## Crystals of space group I-42m: density, band gap and mean nearest-neighbour distance

The following table contains calculated values: the density, band gap and mean nearest-neighbour distance of 14 crystals of space group I-42m, obtained with r2SCAN in VASP.

| crystal | density (g/cm³) | band gap (eV) | mean nearest-neighbour distance (Å) |
|---|---|---|---|
| Ag2HgSnTe4 | 6.39 | 0.00 | 2.7892 |
| KNb2BiO6 | 6.79 | 0.00 | 2.1481 |
| Cu3PTe4 | 5.94 | 0.00 | 2.5413 |
| AlGaBi2Sb4 | 5.78 | 0.00 | 2.7811 |
| Al3GaSe4 | 4.07 | 0.00 | 2.5569 |
| GaCuHg2S4 | 6.22 | 0.25 | 2.3720 |
| HfCoCu2Se4 | 6.27 | 0.42 | 2.4332 |
| CaCu2GeSe4 | 4.81 | 0.98 | 2.4556 |
| YAlIn2N4 | 5.69 | 1.52 | 2.0167 |
| ZnIn2S4 | 4.14 | 1.97 | 2.3804 |
| KLaTi2O6 | 5.16 | 2.35 | 2.0905 |
| NaLaTi2O6 | 5.09 | 2.50 | 2.0631 |
| LiLaTi2O6 | 4.96 | 2.54 | 2.0478 |
| Li2GaInS4 | 3.21 | 2.56 | 2.3428 |

The band gap decreases at every step of the series LiLaTi2O6 2.54 eV, NaLaTi2O6 2.50 eV, KLaTi2O6 2.35 eV, in which one element is replaced by the next one down its group. A tendency can be seen in the table: a larger band gap mostly comes with a smaller mean nearest-neighbour distance.

Not every pair follows this pattern. For CaCu2GeSe4 the band gap is 0.98 eV and for KNb2BiO6 it is 0.00 eV, so CaCu2GeSe4 has the larger band gap, yet the mean nearest-neighbour distance of CaCu2GeSe4, 2.4556 Å, is larger than the 2.1481 Å of KNb2BiO6. The 3 crystals that contain lanthanum have a mean band gap of 2.46 eV, while the others have one of 0.70 eV.